# Volume per atom and formation energy in a set of crystals that contain aluminium

Using Quantum ESPRESSO 7.5 with PBEsol, we calculated the volume per atom and formation energy for 15 crystals that contain aluminium. The table shows what came out.

```
crystal       structure  volume per atom (Å³)  formation energy (eV/atom)
Al2GaB5N8            Pm                 7.676                     -0.9533
Al2In3As2P3        Imm2                24.253                     -0.3099
Al7CoCu4           Cmm2                13.752                     -0.1306
Al2B2AsPN2         P3m1                11.903                     -0.7031
AlIn3Sb4           Pmmm                25.946                      0.0839
KZr2AlO6         P4/mmm                13.326                     -2.4016
ScAl2Sb3          P-6m2                23.570                     -0.2462
AlInO3           I4/mcm                 9.903                     -2.2027
Zr6AlCoSb         P-62m                20.055                     -0.4817
AlGa3As2P2         P3m1                21.438                     -0.3858
AlIn2BAs4          P3m1                23.099                      0.0420
Al2CuAg2            R3m                15.292                     -0.0338
Ti3Nb3Al2C4        P3m1                12.721                     -0.7640
La3Al        Cu3Au type                29.081                     -0.1975
Al2O3            I4/mmm                11.861                     -2.9534
```

Of the crystals in the table, AlIn3Sb4 has the highest formation energy, at 0.0839 eV/atom, and Al2O3 has the lowest formation energy, at -2.9534 eV/atom. Crystals with a higher formation energy mostly have a larger volume per atom as well.

Not every pair fits. Al2CuAg2 has a formation energy of -0.0338 eV/atom and Al2In3As2P3 one of -0.3099 eV/atom, so the formation energy of Al2CuAg2 is higher, but the volume per atom of Al2CuAg2 is smaller: 15.292 Å³, compared with 24.253 Å³ for Al2In3As2P3. We find a further case in Al7CoCu4 and AlGa3As2P2. With -0.1306 eV/atom, the formation energy of Al7CoCu4 is higher than the -0.3858 eV/atom of AlGa3As2P2, yet the volume per atom of Al7CoCu4, 13.752 Å³, is smaller than that of AlGa3As2P2, 21.438 Å³. The 3 crystals that contain oxygen have a mean formation energy of -2.5192 eV/atom, the others one of -0.3400 eV/atom.